The table below gives the Poisson's ratio and minimum optical phonon frequency of 17 crystals of two elements, calculated with r2SCAN+rVV10 in the unnamed code.

```
crystal  structure  Poisson's ratio  min. optical phonon at Γ (cm⁻¹)
TaSe2     P6_3/mmc            0.267                               17
VTe2      P6_3/mmc            0.262                               21
WSe2      P6_3/mmc            0.205                               22
MoTe2     P6_3/mmc            0.200                               24
WS2       P6_3/mmc            0.211                               25
MoSe2     P6_3/mmc            0.217                               25
Se2C          Pa-3            0.298                               27
Bi5Sb3         R3m            0.272                               31
GeS           Pnma            0.194                               44
CO2           Cmce            0.283                               66
TaB2      P6_3/mmc            0.174                               94
MoO3        P2_1/m            0.183                               99
CO2         rutile            0.289                              109
MoB2      P6_3/mmc            0.200                              120
SrO2        I4/mmm            0.262                              129
ZrS2     CdI2 type            0.221                              164
BaO2        I4/mmm            0.283                              179
```

At 0.298, the Poisson's ratio of Se2C is the highest in the set. At the other end is TaB2, with 0.174. There is no clear connection between the minimum optical phonon frequency and the Poisson's ratio of these crystals.